## Table of crystals that contain nitrogen with computed minimum direct gap and effective hole mass

We computed minimum direct gap and effective hole mass with rSCAN in Quantum ESPRESSO for 6 crystals that contain nitrogen, and the table gives the results. The structures used here had already been relaxed with PBEsol. The mean atomic mass in the table is not a calculated result: it follows directly from the chemical formula.

| crystal | structure | mean atomic mass (u) | minimum direct gap (eV) | hole mass (mₑ) |
|---|---|---|---|---|
| MgBe2N2 | P-3m1 | 14 | 5.7 | 0.73 |
| AlN | wurtzite | 20 | 4.7 | 0.66 |
| BN | wurtzite | 12 | 8.9 | 0.65 |
| Be2CdN2 | P-3m1 | 32 | 1.9 | 0.64 |
| ZnBe2N2 | P-3m1 | 22 | 4.1 | 0.61 |
| CaBe2N2 | P-3m1 | 17 | 3.4 | 0.56 |

If you compare crystals two at a time, the one with the larger minimum direct gap mostly has the lower mean atomic mass. The tendency does not hold for AlN and CaBe2N2. The minimum direct gap is 4.7 eV for AlN and 3.4 eV for CaBe2N2, while the mean atomic mass is 20 u and 17 u respectively, so the mean atomic mass of AlN is higher.